For 9 crystals of space group C2 that contain oxygen, the table reports band gaps as obtained from calculations with MS2. These calculations were carried out in GPAW. All calculations start from structures that had been relaxed with r2SCAN. The mean atomic mass is not a calculated result. It follows directly from the chemical formula.

| crystal | band gap (eV) | mean atomic mass (u) |
|---|---|---|
| ScAlSi2O7 | 5.09 | 22 |
| Si2GeCO8 | 5.26 | 22 |
| YScSi2O7 | 5.20 | 27 |
| ZrSi2GeO8 | 5.04 | 29 |
| ScInSi2O7 | 4.05 | 30 |
| Si2GeSnO8 | 3.90 | 31 |
| YInSi2O7 | 4.09 | 34 |
| LuYSi2O7 | 5.09 | 39 |
| GaInCu2W4O16 | 0.75 | 54 |

Across the table, the band gap is largest for Si2GeCO8 and smallest for GaInCu2W4O16. The two values are 5.26 eV and 0.75 eV. Crystals with a higher mean atomic mass tend to have a smaller band gap.

One exception concerns LuYSi2O7 and ScInSi2O7. Of the two, LuYSi2O7 has the higher mean atomic mass, at 39 u compared with 30 u. Its band gap of 5.09 eV is nevertheless larger than the 4.05 eV found for ScInSi2O7. Averaged over the 3 crystals that contain indium, the band gap is 2.96 eV. For the rest of the table the mean is 4.93 eV.